Here we look at 8 sheets that contain sulfur. For each one, rVV10 calculations in VASP gave the mean nearest-neighbour distance, ionisation energy and electron affinity shown in the table.

```
crystal,form,mean nearest-neighbour distance (Å),ionisation energy (eV),electron affinity (eV)
SbS2,single layer,2.326,4.90,3.604
WMoTe3S,2 layers,2.603,5.23,4.268
MoSeS,2 layers,2.485,5.93,4.760
ZrS3,2 layers,2.365,6.14,4.966
TiS3,3 layers,2.270,5.54,5.224
Hf2SeS3,2 layers,2.586,6.13,5.231
HfS2,2 layers,2.568,6.52,5.248
SiS2,"turned 180°, S over S",2.336,6.58,5.348
```

WMoTe3S has the largest mean nearest-neighbour distance, 2.603 Å, and TiS3 the smallest, 2.270 Å. Sorting by mean nearest-neighbour distance does not sort the crystals by ionisation energy in any clear way, so the two seem unrelated in this table.